## Data on crystals of two elements: maximum zone-centre phonon frequency without LO shift, minimum optical phonon frequency and isotopically pure lattice thermal conductivity at 300 K

This table collects the calculated maximum zone-centre phonon frequency without LO shift, minimum optical phonon frequency and isotopically pure lattice thermal conductivity at 300 K of 7 crystals of two elements. All values come from PET-OMat-S calculations carried out in UPET.

| crystal | max. phonon at Γ, no LO shift (cm⁻¹) | min. optical phonon at Γ (cm⁻¹) | lattice thermal conductivity at 300 K, single isotopes (W/(m K)) |
|---|---|---|---|
| FeSe2 (Pnnm) | 304.3 | 147.0 | 32 |
| SnS2 (Fd-3m) | 306.2 | 65.7 | 5 |
| BaF2 (fluorite) | 235.5 | 172.0 | 5 |
| Ge3Sn (P-3m1) | 260.3 | 33.5 | 19 |
| BiO2 (C2/c) | 623.8 | 50.5 | 3 |
| SnS (Pnma) | 274.3 | 29.7 | 2 |
| FeS2 (Pnnm) | 450.6 | 197.9 | 66 |

Where the isotopically pure lattice thermal conductivity at 300 K is higher, the minimum optical phonon frequency is generally higher too. One departure from the tendency involves Ge3Sn and SnS2. Although Ge3Sn has the higher isotopically pure lattice thermal conductivity at 300 K of the two, at 19 W/(m K) against 5 W/(m K), its minimum optical phonon frequency of 33.5 cm⁻¹ is lower than the 65.7 cm⁻¹ of SnS2.